Calculated formation energy, volume per atom and density of states near the Fermi level of crystals of space group R-3m that contain palladium

This table covers 13 crystals of space group R-3m that contain palladium. The columns give formation energy, volume per atom and density of states near the Fermi level, calculated with PBEsol in VASP 6.6.1.

```
crystal     formation energy (eV/atom)  volume per atom (Å³)  DOS within 0.2 eV of the Fermi level (states/eV per atom)
LiAl2AuPd4                       -0.68                 14.13                                                       0.38
PdPt3                            -0.02                 14.87                                                       1.80
InPd                             -0.39                 17.74                                                       0.36
Zn4CdAu2Pd                       -0.24                 15.32                                                       0.26
NiPdSi4                          -0.35                 14.49                                                       0.34
MnPd                              0.07                 14.37                                                       0.74
FeCo2Pd4                          0.06                 13.17                                                       1.02
CoPdSi4                          -0.45                 14.00                                                       0.18
Pd5Ge2                           -0.43                 15.02                                                       0.31
Pd2Pt3                           -0.03                 14.79                                                       1.80
CoPdSi2Ge2                       -0.34                 15.03                                                       0.27
PdSn                             -0.37                 18.58                                                       0.55
Li4AlAgPd2                       -0.33                 13.51                                                       0.32
```

Here the formation energy says little about the volume per atom. No clear trend is seen. PdSn has the largest volume per atom in the table, 18.58 Å³. The smallest volume per atom belongs to FeCo2Pd4, with 13.17 Å³.